Calculated minimum direct gaps of crystals that contain silicon

Using VASP, the minimum direct gaps were calculated at the G0W0@PBE level for 11 crystals that contain silicon, and the values are summarised in the following table. The crystal structures used in these calculations had previously been relaxed with PBEsol. The mean atomic mass is not a calculated quantity but follows directly from the chemical formula.

| crystal | structure | mean atomic mass (u) | minimum direct gap (eV) |
|---|---|---|---|
| SiO2 | P6_222 | 20 | 8.855 |
| SnSiO4 | Pnc2 | 35 | 4.406 |
| SiO2 | I-42d | 20 | 8.934 |
| SiGe3C4 | P-43m | 37 | 2.415 |
| SiO2 | Cc | 20 | 8.702 |
| Si2SnC3 | I-4m2 | 35 | 2.487 |
| Si3SnO8 | Cmmm | 28 | 5.768 |
| Na2SiO3 | Cmc2_1 | 20 | 7.121 |
| Li2SiO3 | Cmc2_1 | 15 | 8.531 |
| TiSiC2 | P3m1 | 25 | 1.781 |
| Si5Ge | Imm2 | 36 | 1.558 |

In general, the mean atomic mass tends to be lower where the minimum direct gap is larger. The comparison of SnSiO4 with TiSiC2 runs counter to this trend. Although SnSiO4 has the larger minimum direct gap of the two (4.406 eV against 1.781 eV), its mean atomic mass is higher (35 u against 25 u).